For 13 crystals that contain vanadium, the elastic constant C44 and mean nearest-neighbour distance were computed at the PET-OMat-S level in UPET and are listed here.

```
crystal	structure	C44 (GPa)	mean nearest-neighbour distance (Å)
La2VMnO6	R-3	4.99	2.069
VGaSiC	P3m1	23.45	2.022
VPd2Pb	Heusler	44.79	2.837
Ti2V3Ge3	P6_3/mcm	46.28	2.507
V6PtSi	Pm-3	69.85	2.422
TaVCo2	P4/mmm	82.51	2.507
V2CoNiSi2	R3m	89.87	2.334
VMn5Co4	P4/mmm	94.34	2.478
VW2N3	P-6	105.35	2.028
VFeP	half-Heusler	126.61	2.308
Ti3V2C2N3	R3m	161.62	2.094
VMnP2	P-3m1	202.25	2.333
VMoN2	P312	265.73	2.109
```

In this table, the elastic constant C44 and the mean nearest-neighbour distance showed no clear relation to each other. VMoN2 came out with the highest elastic constant C44, 265.73 GPa, while La2VMnO6 had the lowest elastic constant C44, 4.99 GPa. The 3 crystals that contain nitrogen had a mean elastic constant C44 of 177.57 GPa, the others one of 78.49 GPa.